# Calculated formation energy, effective hole mass and lattice parameter c of crystals of space group I-4 that contain tellurium

The formation energy, effective hole mass and lattice parameter c given below for 7 crystals of space group I-4 that contain tellurium were obtained from LDA calculations performed with GPAW.

| crystal | formation energy (eV/atom) | hole mass (mₑ) | c (Å) |
|---|---|---|---|
| Al2HgTe4 | -0.36 | 0.2 | 11.6956 |
| AlGaAg2Te4 | -0.26 | 0.2 | 12.0260 |
| ZnAl2Te4 | -0.42 | 0.3 | 11.6567 |
| LiGa2CuTe4 | -0.41 | 0.2 | 11.8805 |
| Li2AlGaTe4 | -0.64 | 0.4 | 11.6644 |
| ZnGa2Te4 | -0.33 | 0.2 | 11.6461 |
| Li2GaInTe4 | -0.59 | 0.4 | 12.0650 |

The values of formation energy span the interval between -0.64 eV/atom, for Li2AlGaTe4, and -0.26 eV/atom, for AlGaAg2Te4. The formation energy and the effective hole mass are inversely correlated in this set: a higher formation energy is mostly accompanied by a smaller effective hole mass. Averaged over the 3 crystals that contain lithium, the formation energy is -0.55 eV/atom. For the other crystals the average is -0.34 eV/atom.